The mean nearest-neighbour distance and formation energy shown here for 10 crystals that contain nickel are calculated values. UPET 0.3.1 was used, with PET-OMat-S as the method.

| crystal | structure | mean nearest-neighbour distance (Å) | formation energy (eV/atom) |
|---|---|---|---|
| Mg3Ni3As4 | P-43m | 2.45 | −0.2727 |
| FeNi | CsCl type | 2.46 | 0.0824 |
| Co2Ni2Cu | R-3m | 2.46 | 0.0524 |
| Fe2CoNi3 | C2 | 2.48 | −0.0314 |
| GdMg2Ni9 | R-3m | 2.50 | −0.2625 |
| YGa3Ni | Cmmm | 2.54 | −0.5056 |
| Al3Ni | C2/m | 2.59 | −0.2362 |
| MnInNi2 | Heusler | 2.62 | −0.1073 |
| MnNi2Hg | Heusler | 2.63 | 0.1080 |
| ErNiSb | half-Heusler | 2.73 | −0.8969 |

When the formation energy and the mean nearest-neighbour distance are compared across the table, no consistent relation is found. The highest formation energy in the table is found for MnNi2Hg (0.1080 eV/atom), the lowest for ErNiSb (−0.8969 eV/atom).